# Calculated band gap, electron affinity and surface energy of films with (110) faces that contain iodine

For 12 films with (110) faces that contain iodine, the band gap, electron affinity and surface energy were obtained from PBEsol calculations in GPAW 26.7.0 and are collected in the following table.

| crystal | crystal structure | film | band gap (eV) | electron affinity (eV) | surface energy (J/m²) |
|---|---|---|---|---|---|
| Li3ICl2(110) | I4/mmm | 13.7 Å | 4.66 | 1.508 | 0.037 |
| CsTlICl(110) | P4mm | 17.1 Å | 2.62 | 2.252 | 0.085 |
| NaI(110) | rock salt | 11.3 Å | 3.19 | 2.370 | 0.230 |
| CsI(110) | CsCl type | 15.9 Å | 3.47 | 1.493 | 0.130 |
| PtI2(110) | P2_1/c | 10.3 Å | 0.59 | 4.768 | 0.235 |
| Cs3I2Br(110) | P4/mmm | 6.3 Å | 3.70 | 1.437 | 0.127 |
| Cs2SnI4Br2(110) | Imm2 | 13.2 Å | 0.54 | 5.156 | 0.057 |
| LiI(110) | rock salt | 17.0 Å | 3.73 | 2.034 | 0.232 |
| AgI(110) | rock salt | 6.3 Å | 0.30 | 4.818 | 0.337 |
| Rb2IBr(110) | P4/mmm | 14.2 Å | 4.02 | 1.734 | 0.083 |
| RbI(110) | CsCl type | 12.3 Å | 3.20 | 1.774 | 0.139 |
| Cs2RbI3(110) | I4/mmm | 7.5 Å | 3.97 | 1.538 | 0.075 |

A larger electron affinity is generally accompanied by a smaller band gap, although the trend is not strict. A deviation is observed for Rb2IBr(110) compared with CsI(110). Its electron affinity is larger (1.734 eV against 1.493 eV), but its band gap (4.02 eV) is larger than that of CsI(110) (3.47 eV).

A further exception is found for Li3ICl2(110) and Cs3I2Br(110). Although the electron affinity of Li3ICl2(110) is larger (1.508 eV against 1.437 eV), its band gap is larger (4.66 eV against 3.70 eV). The smallest band gap is obtained for AgI(110), with 0.30 eV, and the largest for Li3ICl2(110), with 4.66 eV.